For 8 crystals of space group I4/mmm that contain silicon, formation energy, c-axis product of resistivity and mean free path and elastic constant C11 were calculated with PBEsol, using Quantum ESPRESSO 7.5. The results are tabulated below.

```
crystal,formation energy (eV/atom),c-axis product of resistivity and mean free path (×10⁻¹⁶ Ω m²),C11 (GPa)
HfNi2Si2,-0.8220,7.1,270.92
ZrFe2Si2,-0.7351,9.3,301.67
LaRh2Si2,-1.1130,11.1,246.68
LaRu2Si2,-0.8926,9.1,254.68
TaSi2,-0.5047,15.4,287.07
WSi2,-0.4459,38.9,444.69
MoSi2,-0.6039,42.0,417.68
Ni2Si,-0.4190,5.4,232.77
```

Of all entries, WSi2 shows the highest elastic constant C11 (444.69 GPa) and Ni2Si the lowest (232.77 GPa). As a rule, the elastic constant C11 is higher in crystals whose c-axis product of resistivity and mean free path is larger. LaRh2Si2 and HfNi2Si2 break the pattern. C-axis product of resistivity and mean free path: 11.1 ×10⁻¹⁶ Ω m² for LaRh2Si2, 7.1 ×10⁻¹⁶ Ω m² for HfNi2Si2. Elastic constant C11: 246.68 GPa for LaRh2Si2, 270.92 GPa for HfNi2Si2, so the elastic constant C11 of LaRh2Si2 is lower.